For 9 crystals that contain tin I computed the minimum direct gaps using PBE as implemented in CP2K. The values are collected below. The crystal structures were relaxed beforehand with PBEsol, not with the method used here. I did not calculate the mean atomic mass. It comes from the chemical formula alone.

| crystal | minimum direct gap (eV) | mean atomic mass (u) |
|---|---|---|
| BaSrTiSnO6 (P4mm) | 2.23 | 49 |
| HfZn2SnO6 (R3) | 2.75 | 52 |
| SiSn3O8 (P2/m) | 1.28 | 43 |
| Mg2GeSnO4 (Cm) | 2.19 | 38 |
| SnC5N8 (I-4) | 1.28 | 21 |
| Ti2SiSnO8 (Cmm2) | 1.61 | 31 |
| Si6Ge7Sn (C2) | 0.92 | 57 |
| Si3Sn2 (Cm) | 0.44 | 64 |
| HfSnN2 (Ima2) | 1.68 | 81 |

In this set the minimum direct gap is smallest for Si3Sn2 (0.44 eV) and largest for HfZn2SnO6 (2.75 eV). Knowing the minimum direct gap of a crystal in this table tells me little about its mean atomic mass.